## Table of maximum atomic spin moment and density of states near the Fermi level for films with (0001) faces

This table covers 12 films with (0001) faces. Its columns give the maximum atomic spin moment and density of states near the Fermi level. The numbers come from r2SCAN calculations run in VASP 6.6.1. Keep in mind how the structures were prepared. They were relaxed earlier with PBEsol.

```
crystal,crystal structure,film,max. spin moment of an atom (μB),DOS within 0.2 eV of the Fermi level (states/eV per atom)
VSi2(0001),–,"10 Å, V at the surface",1.4,0.40
Ce2SeO2(0001),–,"12 Å, Se at the surface",0.9,0.55
Mn3Fe4(0001),R-3m,11.2 Å,3.1,0.87
Ni(0001),–,"10 Å, Ni at the surface",0.8,1.48
Ta5Co9Ag6(0001),–,"10 Å, Ag at the surface",1.0,0.48
Co3Ru(0001),P6_3/mmc,4.0 Å,1.9,0.93
NbCrSi4(0001),–,"9 Å, Cr at the surface",3.1,0.58
Co(0001),P6_3/mmc,4.0 Å,1.8,0.60
FeRu2(0001),–,"13 Å, Fe at the surface",3.0,1.27
Co2Ni(0001),CdI2 type,6.0 Å,2.0,1.28
GaCo3(0001),P6_3/mmc,8.1 Å,1.8,0.83
Ti6SnPb(0001),–,"10 Å, Sn at the surface",0.9,0.87
```

Sorting the crystals by density of states near the Fermi level does not sort them by maximum atomic spin moment. No clear link between the two appears here. The density of states near the Fermi level hardly differs between FeRu2(0001) (1.27 states/eV per atom) and Co2Ni(0001) (1.28 states/eV per atom). The maximum atomic spin moment differs clearly: 3.0 μB for FeRu2(0001), 2.0 μB for Co2Ni(0001).